The degree of spin polarisation near the Fermi level, net spin moment per atom and density of states near the Fermi level shown here for 10 crystals of the NiAs type were obtained by calculation, with r2SCAN as the method and VASP as the program. The structures used here were not relaxed with the same method. They had been relaxed earlier with PBEsol.

| crystal | degree of spin polarisation (%) | net moment per atom (μB) | DOS within 0.2 eV of the Fermi level (states/eV per atom) |
|---|---|---|---|
| GdN | 100 | 3.50 | 0.026 |
| GdAs | 79 | 3.50 | 0.094 |
| CrSb | 53 | 1.50 | 0.398 |
| MnAs | 2 | 1.57 | 0.460 |
| CrSe | 38 | 1.91 | 0.460 |
| CrAs | 43 | 1.38 | 0.489 |
| MnN | 44 | 1.32 | 0.516 |
| CoCu | 46 | 0.89 | 0.532 |
| MnP | 39 | 1.14 | 0.536 |
| MnSi | 22 | 1.02 | 0.581 |

The highest density of states near the Fermi level in the table belongs to MnSi, at 0.581 states/eV per atom, and the lowest to GdN, at 0.026 states/eV per atom. As a rule, though not a strict one, the crystals with a higher density of states near the Fermi level are those with a smaller net spin moment per atom. CrSe does not fit this tendency: its density of states near the Fermi level is higher than that of CrSb (0.460 states/eV per atom against 0.398 states/eV per atom), yet its net spin moment per atom is larger (1.91 μB against 1.50 μB).